Calculated defect formation energy and density of states near the Fermi level for oxygen interstitials

Listed below are the defect formation energy and density of states near the Fermi level of 11 oxygen interstitials. All values were calculated with PBEsol using Quantum ESPRESSO 7.5.

```
crystal     crystal structure                            defect  defect formation energy (eV)  DOS within 0.4 eV of the Fermi level (states/eV per atom)
Ti5Ge3               P6_3/mcm  O interstitial, cell of 33 atoms                         −5.69                                                       0.69
Hf2Cu                  I4/mmm  O interstitial, cell of 28 atoms                         −4.42                                                       0.59
TiAl8Cu2Rh               P422  O interstitial, cell of 25 atoms                         −3.98                                                       0.42
Al                        hcp  O interstitial, cell of 37 atoms                         −3.43                                                       0.40
SrGa2                  P6/mmm  O interstitial, cell of 25 atoms                         −3.29                                                       0.42
LiTi2O4                spinel  O interstitial, cell of 29 atoms                         −0.45                                                       0.23
Zr3Hf2NbN6               P2/m  O interstitial, cell of 25 atoms                         −0.13                                                       0.28
W2C                      Pbcn  O interstitial, cell of 25 atoms                          0.16                                                       0.46
Zr3O                   P6_322  O interstitial, cell of 25 atoms                          0.34                                                       0.61
ZrWC2                    R-3m  O interstitial, cell of 29 atoms                          1.80                                                       0.30
IrO2                 P4_2/mnm  O interstitial, cell of 25 atoms                          3.62                                                       0.45
```

For these crystals, the density of states near the Fermi level shows no clear dependence on the defect formation energy.

Only neutral defects are considered, and the pure elements serve as the source and sink of the exchanged atoms.